Crystals of space group C2/m that contain sulfur: computed density, longitudinal speed of sound and Debye temperature

The table lists 9 crystals of space group C2/m that contain sulfur. For each, it gives the density, longitudinal speed of sound and Debye temperature. The values were calculated with MACE-MPA-0 in MACE 0.3.16.

```json
[
  {"crystal": "Pb6Se5S", "density (g/cm³)": 7.8, "longitudinal speed of sound (km/s)": 3.1, "elastic Debye temperature (K)": 180},
  {"crystal": "Pb5Se3S2", "density (g/cm³)": 7.6, "longitudinal speed of sound (km/s)": 3.1, "elastic Debye temperature (K)": 185},
  {"crystal": "Pb2SeS", "density (g/cm³)": 7.6, "longitudinal speed of sound (km/s)": 3.2, "elastic Debye temperature (K)": 188},
  {"crystal": "Pb6SeS5", "density (g/cm³)": 7.4, "longitudinal speed of sound (km/s)": 3.3, "elastic Debye temperature (K)": 198},
  {"crystal": "Rb2LaLuS4", "density (g/cm³)": 4.4, "longitudinal speed of sound (km/s)": 4.0, "elastic Debye temperature (K)": 250},
  {"crystal": "Zn6Se5S", "density (g/cm³)": 6.0, "longitudinal speed of sound (km/s)": 4.5, "elastic Debye temperature (K)": 306},
  {"crystal": "Mg2Zn2SiGeS8", "density (g/cm³)": 3.3, "longitudinal speed of sound (km/s)": 5.6, "elastic Debye temperature (K)": 334},
  {"crystal": "Li2ScSbS4", "density (g/cm³)": 3.3, "longitudinal speed of sound (km/s)": 5.1, "elastic Debye temperature (K)": 351},
  {"crystal": "MgS2", "density (g/cm³)": 2.4, "longitudinal speed of sound (km/s)": 6.2, "elastic Debye temperature (K)": 366}
]
```

Of all the crystals, Pb6Se5S reached the highest density: 7.8 g/cm³. MgS2 had the lowest density: 2.4 g/cm³. We saw a tendency in the table. Where the Debye temperature was higher, the density was mostly lower. Compare Zn6Se5S with Rb2LaLuS4. The Debye temperature of Zn6Se5S was 306 K, that of Rb2LaLuS4 was 250 K. The density came to 6.0 g/cm³ and 4.4 g/cm³. So the density of Zn6Se5S was higher, against the tendency. Among the crystals that contain selenium, 5 in all, the density averaged 7.3 g/cm³. The remaining crystals averaged 3.4 g/cm³.